The table lists change in volume per atom, distance to the site's neighbours and gap between filled and empty levels for 12 point defects in crystals that contain strontium, calculated with HSE06 in the unnamed plane-wave code.

| crystal | crystal structure | defect | change in volume (%) | mean distance to neighbours (Å) | gap between filled and empty levels (eV) |
|---|---|---|---|---|---|
| SrRuP2O8 | C2/m | Si-doped, cell of 36 atoms | 0.900 | 1.6197 | 0.3 |
| SrCaSb | I4/mmm | Pb-doped, cell of 30 atoms | 0.290 | 3.4133 | 0.0 |
| Sr2SnO4 | Cmce | In-doped, cell of 28 atoms | 1.073 | 2.1137 | 0.4 |
| Sr2ZnSb2 | Ibam | Te-doped, cell of 30 atoms | 0.052 | 2.9386 | 0.0 |
| Sr2Ca2BiSbO | I4mm | As-doped, cell of 35 atoms | −1.536 | 3.2928 | 1.4 |
| SrRuTeO6 | P312 | F-doped, cell of 27 atoms | 1.282 | 2.1984 | 1.4 |
| SrYCuSe3 | Cmcm | 25% Pd | −0.010 | 2.5756 | 0.0 |
| Sr2TaAlO6 | Fm-3m | 16.7% S | 29.645 | 2.5459 | 5.2 |
| SrZrO3 | Pnma | P-doped, cell of 40 atoms | 3.387 | 2.4684 | 1.6 |
| Sr3Al2O6 | I4/mmm | S-doped, cell of 44 atoms | 3.833 | 2.2181 | 2.9 |
| SrSiO3 | cubic perovskite | H-doped, cell of 40 atoms | 1.690 | 1.9510 | 1.5 |
| SrAgBiSe3 | P2_1/m | Sn-doped, cell of 24 atoms | −0.731 | 2.8931 | 0.3 |

Averaged over the 8 crystals that contain oxygen, the gap between filled and empty levels is 1.8 eV, against 0.1 eV for the rest. Crystals with a larger gap between filled and empty levels mostly have a larger change in volume per atom as well. Compare As-doped Sr2Ca2BiSbO with Pb-doped SrCaSb. With 1.4 eV, As-doped Sr2Ca2BiSbO has a larger gap between filled and empty levels than Pb-doped SrCaSb (0.0 eV), and still its change in volume per atom of −1.536 % is smaller than that of Pb-doped SrCaSb, which is 0.290 %.